**Table of Young's modulus, elastic constant C13 and elastic constant C12 for crystals that contain iron**

I used MACE with MACE-MPA-0 to calculate the Young's modulus, elastic constant C13 and elastic constant C12 of 11 crystals that contain iron. The table collects the results.

| crystal | structure | Young's modulus (GPa) | C13 (GPa) | C12 (GPa) |
|---|---|---|---|---|
| FeAuIr6 | P4/mmm | 366.3 | 228.9 | 240.50 |
| Al2Fe6C | P4/mmm | 241.2 | 176.2 | 93.18 |
| FeCoNi | I4mm | 189.4 | 141.6 | 70.50 |
| FeAuPd6 | P4/mmm | 151.0 | 133.4 | 140.83 |
| Fe6CoNi5 | P4/mmm | 197.2 | 133.3 | 147.14 |
| ZrFeBC | P4mm | 140.2 | 115.2 | 159.88 |
| FeNiSi2O6 | R-3 | 98.0 | 61.5 | 105.69 |
| ThAl8Fe4 | I4/mmm | 185.0 | 56.6 | 26.66 |
| CaZn5CdFe5 | P3m1 | 97.7 | 49.1 | 50.85 |
| Li2Fe2AsP | P4mm | 100.2 | 40.8 | 56.16 |
| Mn2Fe5 | R-3m | 146.5 | -12.2 | 45.96 |

As a rule, the Young's modulus and the elastic constant C13 rise together in this table, though not in every case. I note Mn2Fe5 and FeNiSi2O6 as one departure from the rule. The Young's modulus of Mn2Fe5 (146.5 GPa) is higher than that of FeNiSi2O6 (98.0 GPa), and still its elastic constant C13, -12.2 GPa, is lower than 61.5 GPa. The Young's modulus ranges from 97.7 GPa for CaZn5CdFe5 to 366.3 GPa for FeAuIr6.